For 11 crystals that contain tantalum, the mean nearest-neighbour distance and density were calculated with PBE in CP2K, and the table gathers the results. Mean atomic masses are fixed by the formula alone and are not outputs of the calculations.

```
crystal,mean nearest-neighbour distance (Å),mean atomic mass (u),density (g/cm³)
TaVSi2 (Immm),2.52,72.0,8.268
TaCo6Mo (P4/mmm),2.53,78.8,11.181
YTaGa2As2 (F222),2.77,93.2,8.294
TiTaRu2 (P4/mmm),2.70,107.7,11.682
TaAl2BiO8 (P2),1.92,47.7,7.290
YTaO4 (Cmmm),2.03,55.6,6.908
ScTaO4 (I-4m2),1.99,48.3,6.039
TiTaW2 (P4/mmm),2.78,149.1,14.989
NaTaO3 (cubic perovskite),2.14,50.4,6.770
TaCdSbO6 (F-43m),2.06,56.8,6.848
TaMoC2 (P-3m1),2.24,75.2,11.193
```

Across the table, densities run from 6.039 g/cm³ for ScTaO4 to 14.989 g/cm³ for TiTaW2. Sorting the table by mean atomic mass reveals a broad trend: crystals with a higher mean atomic mass mostly have a higher density too. YTaGa2As2 and TaMoC2 do not fit the pattern. The mean atomic mass of YTaGa2As2, 93.2 u, is higher than that of TaMoC2, 75.2 u, but its density is lower: 8.294 g/cm³ versus 11.193 g/cm³. Density is mean atomic mass over volume per atom. For YTaGa2As2 the volume term wins: its atoms take up 18.658 Å³ each against 11.161 Å³ for TaMoC2, which more than offsets their greater mass and makes it the less dense of the two. A mean density of 6.771 g/cm³ for the 5 crystals that contain oxygen stands against 10.934 g/cm³ for all the others. Volumes calculated with PBE tend to be slightly larger than measured ones, which makes the densities slightly too low.